### Volume per atom, maximum atomic spin moment and formation energy across a set of crystals of space group Pnma

Each row of the table is one of 9 crystals of space group Pnma. The columns hold volume per atom, maximum atomic spin moment and formation energy. These were obtained from calculations with PBE in VASP.

| crystal | volume per atom (Å³) | max. spin moment of an atom (μB) | formation energy (eV/atom) |
|---|---|---|---|
| RbMnSn4 | 32.7 | 3.1 | 0.021 |
| ScNiP | 14.1 | 0.0 | −1.216 |
| MnPd4Rh | 14.8 | 3.8 | −0.089 |
| MnRu3Si3 | 12.7 | 1.8 | −0.455 |
| TaFeP2 | 13.7 | 0.0 | −0.696 |
| LaVB2 | 15.7 | 0.0 | −0.054 |
| FeCoSi | 11.0 | 1.9 | −0.382 |
| LaMgCr5 | 17.5 | 2.0 | 0.417 |
| LuIn4Ni2 | 19.8 | 0.0 | −0.261 |

The formation energy is highest for LaMgCr5 (0.417 eV/atom) and lowest for ScNiP (−1.216 eV/atom). Sorting by formation energy gives a rough picture of the volume per atom. Crystals with a higher formation energy mostly also have a larger volume per atom. FeCoSi and ScNiP are an example of an exception. Although the formation energy of FeCoSi is higher, at −0.382 eV/atom against −1.216 eV/atom, its volume per atom is smaller, at 11.0 Å³ against 14.1 Å³.